Table of volume per atom, density and formation energy: crystals that contain ruthenium

Using SIESTA, the volume per atom, density and formation energy of 6 crystals that contain ruthenium were calculated with PBE. The results are set out in the table below.

| crystal | structure | volume per atom (Å³) | density (g/cm³) | formation energy (eV/atom) |
|---|---|---|---|---|
| NiPd2RuSi8 | Cm | 15.4 | 5.36 | -0.24 |
| Al2CoRu | P4mm | 12.7 | 6.98 | -0.62 |
| TaNbRu2O8 | Immm | 11.5 | 7.30 | -1.88 |
| RuGe | CsCl type | 14.3 | 10.11 | -0.20 |
| CuRu | P4/mmm | 13.1 | 10.41 | 0.41 |
| CoRu | CsCl type | 12.6 | 10.56 | 0.34 |

Looking down the column for formation energy, we find the highest value for CuRu (0.41 eV/atom) and the lowest for TaNbRu2O8 (-1.88 eV/atom). By and large, density and formation energy rise together in this table, with a higher density usually meaning a higher formation energy. Compare TaNbRu2O8 with NiPd2RuSi8. The density of TaNbRu2O8 is 7.30 g/cm³, that of NiPd2RuSi8 5.36 g/cm³, and yet the formation energy of TaNbRu2O8 (-1.88 eV/atom) is lower than that of NiPd2RuSi8 (-0.24 eV/atom).